Computed change in volume per atom and distance to the site's neighbours for point defects in crystals that contain silver

Runs in SevenNet 0.13.0 with SevenNet-l3i5 gave the change in volume per atom and distance to the site's neighbours of the 19 point defects in crystals that contain silver listed in the table.

```
crystal     crystal structure                                          defect  change in volume (%)  mean distance to neighbours (Å)
Ag5Pb2O6                P-31m                                        16.7% As                 -2.42                            1.923
AgO                  P4_2/mmc  25% B, −0.8% biaxial strain in the (001) plane                 -1.77                            2.056
AlAgSb4O12               P2/m                                        12.5% Sn                 -0.88                            2.093
Ag2F                CdI2 type                                          25% Na                  1.16                            2.138
BeAg2SiS4                 I-4                      Ga-doped, cell of 40 atoms                  0.64                            2.294
Na3AgO2                  Ibam                      Ca-doped, cell of 24 atoms                  1.58                            2.333
LuAgO2                   R-3m                      Pb-doped, cell of 28 atoms                  1.38                            2.403
AgGaS2                  I-42d                                        12.5% Cd                  0.70                            2.592
Ag2GeS3                Cmc2_1                      Bi-doped, cell of 36 atoms                  2.46                            2.660
CuAg                   P4/nmm                                          25% Cd                  8.00                            2.816
AgAuPt2                  P2/m                                          25% Ga                 -1.32                            2.824
AgCl                rock salt                      Na-doped, cell of 32 atoms                  0.29                            2.842
SrAgAs               P6_3/mmc                      Pb-doped, cell of 24 atoms                  2.72                            2.880
Ag2Au7                  P-31m                      Zn-doped, cell of 27 atoms                 -0.83                            2.893
Al2CuAg                  Pmm2                                          25% In                  3.61                            2.906
Ag                        fcc                                        6.25% Pd                 -0.99                            2.919
Ti2Ag                  I4/mmm                      In-doped, cell of 27 atoms                  1.05                            2.987
MgAg3                    Cmmm                      In-doped, cell of 32 atoms                  0.61                            2.992
In3Ag12Au                Pmmm                                        4.17% Cd                  0.51                            3.007
```

In this table, knowing the change in volume per atom of a crystal said little about its distance to the site's neighbours. The largest change in volume per atom in the table was found for CuAg with 25% Cd, at 8.00 %. The smallest change in volume per atom was that of Ag5Pb2O6 with 16.7% As, at -2.42 %.